### Crystals that contain zirconium and their band gaps

The calculations cover 10 crystals that contain zirconium. They were run with RPBE in GPAW. The table collects the resulting band gaps. The atomic positions and cells had already been relaxed with PBE+D3(BJ). Unlike the other columns, the mean atomic mass is not computed. It is taken from the formula.

| crystal | structure | band gap (eV) | mean atomic mass (u) |
|---|---|---|---|
| ZrSnTe4 | P2/m | 0.000 | 120 |
| ZrHfTiSe6 | R3 | 0.000 | 88 |
| Zr2TiTaSe8 | C2/m | 0.000 | 87 |
| ZrSnSe3S | P3m1 | 0.442 | 80 |
| ZrSeS | P3m1 | 0.466 | 67 |
| ZrS2 | CdI2 type | 0.620 | 52 |
| Zr2Hf3S10 | C2/m | 0.740 | 69 |
| ZrHfS4 | P-3m1 | 0.769 | 66 |
| ZrSn2S6 | P-3m1 | 0.951 | 58 |
| ZrCl4 | C2/c | 3.526 | 47 |

The mean atomic mass and the band gap tend to move in opposite directions. A higher mean atomic mass mostly comes with a smaller band gap. An exception appears with ZrHfS4 and ZrS2. Of the two, ZrHfS4 has the higher mean atomic mass: 66 u versus 52 u. Its band gap, however, is larger: 0.769 eV versus 0.620 eV.

Keep in mind that RPBE usually underestimates band gaps relative to measurement. The calculations treat all these crystals alike. They do not reveal whether each can be made. Some exist only on paper.